Using Elk 10.4.9 with PBEsol, I calculated the minimum direct gaps of 12 crystals of two elements, and these are the values. Only the mean atomic mass is not a calculated quantity here, since it follows from the formula.

```json
[
  {"crystal": "LiF", "structure": "wurtzite", "minimum direct gap (eV)": 7.618, "mean atomic mass (u)": 12.97},
  {"crystal": "SiO2", "structure": "fluorite", "minimum direct gap (eV)": 1.910, "mean atomic mass (u)": 20.03},
  {"crystal": "MgF2", "structure": "fluorite", "minimum direct gap (eV)": 6.924, "mean atomic mass (u)": 20.77},
  {"crystal": "Na2S", "structure": "P6_3/mmc", "minimum direct gap (eV)": 1.691, "mean atomic mass (u)": 26.01},
  {"crystal": "Sc2O3", "structure": "R-3c", "minimum direct gap (eV)": 4.276, "mean atomic mass (u)": 27.58},
  {"crystal": "AlP", "structure": "zinc blende", "minimum direct gap (eV)": 3.159, "mean atomic mass (u)": 28.98},
  {"crystal": "SiGe", "structure": "wurtzite", "minimum direct gap (eV)": 0.404, "mean atomic mass (u)": 50.36},
  {"crystal": "NaBr", "structure": "CsCl type", "minimum direct gap (eV)": 3.548, "mean atomic mass (u)": 51.45},
  {"crystal": "CeO2", "structure": "rutile", "minimum direct gap (eV)": 2.243, "mean atomic mass (u)": 57.37},
  {"crystal": "LiI", "structure": "rock salt", "minimum direct gap (eV)": 4.349, "mean atomic mass (u)": 66.92},
  {"crystal": "BaS2", "structure": "C2/c", "minimum direct gap (eV)": 1.499, "mean atomic mass (u)": 67.15},
  {"crystal": "HfO2", "structure": "I4_1/amd", "minimum direct gap (eV)": 4.626, "mean atomic mass (u)": 70.16}
]
```

Knowing the mean atomic mass of a crystal here says little about its minimum direct gap. Of all entries, LiF shows the largest minimum direct gap, at 7.618 eV, while the smallest minimum direct gap belongs to SiGe, at 0.404 eV.